We ran r2SCAN calculations in VASP for 8 crystals that contain antimony and report their band gap and effective electron mass in the following table.

```json
[
  {"crystal": "K2TaSbO6 (P4/mmm)", "band gap (eV)": 1.3, "electron mass (mₑ)": 0.25},
  {"crystal": "AlGa3SbAs3 (R3m)", "band gap (eV)": 0.7, "electron mass (mₑ)": 0.06},
  {"crystal": "Al3GaSbAs3 (Amm2)", "band gap (eV)": 0.5, "electron mass (mₑ)": 0.09},
  {"crystal": "Li7SbO6 (R3)", "band gap (eV)": 4.6, "electron mass (mₑ)": 0.69},
  {"crystal": "AlGaIn2Sb2As2 (P-4m2)", "band gap (eV)": 0.4, "electron mass (mₑ)": 0.04},
  {"crystal": "Sr6BiSbN2 (Fm-3m)", "band gap (eV)": 0.6, "electron mass (mₑ)": 0.22},
  {"crystal": "Al5GaSb2As4 (Cm)", "band gap (eV)": 1.4, "electron mass (mₑ)": 0.35},
  {"crystal": "Ga6SbAs5 (P31m)", "band gap (eV)": 0.6, "electron mass (mₑ)": 0.06}
]
```

The effective electron mass and the band gap broadly follow each other in this table: where one is larger, the other is mostly larger. An example that does not fit is Al3GaSbAs3, whose effective electron mass (0.09 mₑ) is larger than that of AlGa3SbAs3 (0.06 mₑ), although its band gap (0.5 eV) is smaller than that of AlGa3SbAs3 (0.7 eV). Li7SbO6 has the largest effective electron mass in the table, 0.69 mₑ, and AlGaIn2Sb2As2 the smallest, 0.04 mₑ. Splitting the table helps here: 5 crystals contain gallium, with a mean effective electron mass of 0.12 mₑ, while the other crystals average 0.39 mₑ. The calculations do not establish that all of these crystals can be made, and a few of them exist only on paper.